Crystals that contain tin, band gap, effective electron mass and static permittivity

The table gives band gap, effective electron mass and static permittivity for 7 crystals that contain tin, calculated with r2SCAN in the unnamed plane-wave code.

```
crystal             structure  band gap (eV)  electron mass (mₑ)  static relative permittivity
Li2SnF6                  P321          6.444                 0.8                             7
Si3Ge2SnN8                 Cc          3.299                 0.4                             9
Si3GeSn2N8                 Cc          2.474                 0.4                            10
Si6GeSn5N16                P1          2.173                 0.4                            11
Si3Sn3N8                   Cc          1.890                 0.3                            12
Si2GeSn3N8                 Cm          1.605                 0.2                            21
BaSnO3       cubic perovskite          1.565                 0.2                            18
```

The band gap is largest for Li2SnF6 and smallest for BaSnO3. Where the band gap is larger, the static permittivity is mostly lower. An exception is Si2GeSn3N8. Its band gap, 1.605 eV, is larger than that of BaSnO3, 1.565 eV, but its static permittivity, 21, is higher than the 18 of BaSnO3.